**Distance to the site's neighbours, maximum gap near the Fermi level and change in volume per atom across zirconium-doped crystals, as calculated**

For 13 zirconium-doped crystals, the distance to the site's neighbours, maximum gap near the Fermi level and change in volume per atom were calculated with PBEsol in VASP, and the table gathers the results.

| crystal | crystal structure | defect | mean distance to neighbours (Å) | max. gap near the Fermi level (eV) | change in volume (%) |
|---|---|---|---|---|---|
| ZnO | wurtzite | Zr-doped, cell of 36 atoms | 1.9874 | 0.7 | 3.3 |
| BaSrTi2O6 | R3m | Zr-doped, cell of 30 atoms | 2.0731 | 2.0 | 2.2 |
| Ba2HfTiO6 | Amm2 | Zr-doped, cell of 40 atoms | 2.0778 | 2.6 | 1.2 |
| In2O3 | R-3c | Zr-doped, cell of 30 atoms | 2.1263 | 1.1 | 1.2 |
| Sc2AlGaO6 | R3 | Zr-doped, cell of 40 atoms | 2.1259 | 4.2 | 1.0 |
| Sc3GaInN5 | Cm | Zr-doped, cell of 30 atoms | 2.2165 | 0.9 | 0.6 |
| HfTiO4 | P2_12_12 | Zr-doped, cell of 24 atoms | 2.0901 | 2.7 | 0.4 |
| Sr2HfTiO6 | I4/m | Zr-doped, cell of 40 atoms | 2.0741 | 2.7 | 0.3 |
| Sc5GaN6 | C2/m | Zr-doped, cell of 36 atoms | 2.2127 | 0.3 | 0.2 |
| HfFe2MoSb2 | R3m | Zr-doped, cell of 24 atoms | 2.8277 | 0.4 | 0.2 |
| LuH3O3 | P6_3 | Zr-doped, cell of 28 atoms | 2.4644 | 2.6 | -0.8 |
| Y2ScInN4 | P2/m | Zr-doped, cell of 32 atoms | 2.2872 | 0.6 | -1.3 |
| YSb | zinc blende | Zr-doped, cell of 32 atoms | 2.7891 | 1.3 | -1.3 |

Across the table, distances to the site's neighbours run from 1.9874 Å for Zr-doped ZnO to 2.8277 Å for Zr-doped HfFe2MoSb2. Crystals with a larger change in volume per atom tend to have a smaller distance to the site's neighbours. Zr-doped In2O3 and Zr-doped Sr2HfTiO6 do not fit the pattern. The change in volume per atom of Zr-doped In2O3, 1.2 %, is larger than that of Zr-doped Sr2HfTiO6, 0.3 %, but its distance to the site's neighbours is larger: 2.1263 Å versus 2.0741 Å. The 8 crystals that contain oxygen have a mean distance to the site's neighbours of 2.1274 Å, against 2.4666 Å for the rest.